# Volume per atom, band gap and formation energy of crystals that contain scandium: calculated values

For 18 crystals that contain scandium I computed the volume per atom, band gap and formation energy with r2SCAN in VASP. The table gives the results.

```
crystal	volume per atom (Å³)	band gap (eV)	formation energy (eV/atom)
ScPt (CsCl type)	17.82	0.000	-1.318
Sc2GeTe2Se2 (Imm2)	26.62	0.637	-1.116
Y3ScO6 (P3m1)	12.93	4.131	-3.829
Sc5Al2P7 (C2/m)	18.19	0.000	-1.253
ScTaN2O (Cmmm)	16.38	1.846	-2.134
ScGaO3 (R32)	10.76	4.547	-2.933
ScTaPb2O6 (C2/m)	13.42	2.804	-2.629
ScInN2 (Amm2)	12.10	1.194	-1.041
ScAl2GaAs4 (P4/mmm)	19.10	0.000	-0.487
ScGaIn4N6 (Cm)	14.67	1.255	-0.500
Sc2TaNbO8 (Pnc2)	11.58	3.418	-3.374
Sc2GeTe4 (I-4m2)	29.21	0.474	-0.943
ScAl5N6 (C2/m)	8.80	3.110	-1.566
YScN2 (R-3m)	13.05	0.409	-2.067
Mg3Sc (P6_3/mmc)	25.66	0.000	0.244
ScInBN3 (P-3m1)	12.81	0.000	-0.200
ScP2S4Br (P4/mmm)	23.42	0.000	-0.519
Sc2TiFeO6 (Amm2)	16.50	1.080	-3.070
```

In general, where the band gap is larger, the volume per atom tends to be smaller. An exception to this tendency: Sc2TiFeO6 has a band gap of 1.080 eV, above the 0.000 eV of ScInBN3, but its volume per atom (16.50 Å³) is larger than that of ScInBN3 (12.81 Å³). Sc2GeTe2Se2 likewise does not follow the tendency when compared with ScPt. Its band gap is larger (0.637 eV versus 0.000 eV), but its volume per atom is larger (26.62 Å³ versus 17.82 Å³). Of all entries, Sc2GeTe4 shows the largest volume per atom, at 29.21 Å³, while the smallest volume per atom belongs to ScAl5N6, at 8.80 Å³. Taking the 6 crystals that contain nitrogen separately, I get a mean volume per atom of 12.97 Å³. The other crystals average 18.77 Å³.